Computed change in volume per atom and distance to the site's neighbours of point defects in crystals that contain copper

For 11 point defects in crystals that contain copper, change in volume per atom and distance to the site's neighbours were calculated with r2SCAN in the unnamed plane-wave code. The table sums up what came out.

```
crystal,crystal structure,defect,change in volume (%),mean distance to neighbours (Å)
InCuTe2,I-42d,"Bi-doped, cell of 32 atoms",0.35,2.757
SrCuAs,P6_3/mmc,4.17% Sn,0.86,2.557
CeCu2SiGe,I4mm,25% Ni,-3.29,2.357
GaCuHg2S4,I-4,25% Ag,-1.50,2.527
InCuO2,R-3m,6.25% S,3.47,1.990
CuScO2,P6_3/mmc,25% P,11.67,2.125
Mg2InCuS4,I-42m,"Cl-doped, cell of 32 atoms",1.68,2.686
ZnCu2SiSe4,Pmn2_1,25% Cd,1.51,2.640
Ni3Cu3Sn2,Pmm2,"Ag-doped, cell of 32 atoms",1.53,2.733
CaCuAs,P6_3/mmc,"Te-doped, cell of 24 atoms",2.73,2.556
Cu2ZnSnS4,I-42m,"Pb-doped, cell of 32 atoms",4.00,2.758
```

We could not find any clear link between distance to the site's neighbours and change in volume per atom in these results. The change in volume per atom is largest for CuScO2 with 25% P, at 11.67 %, and smallest for CeCu2SiGe with 25% Ni, at -3.29 %.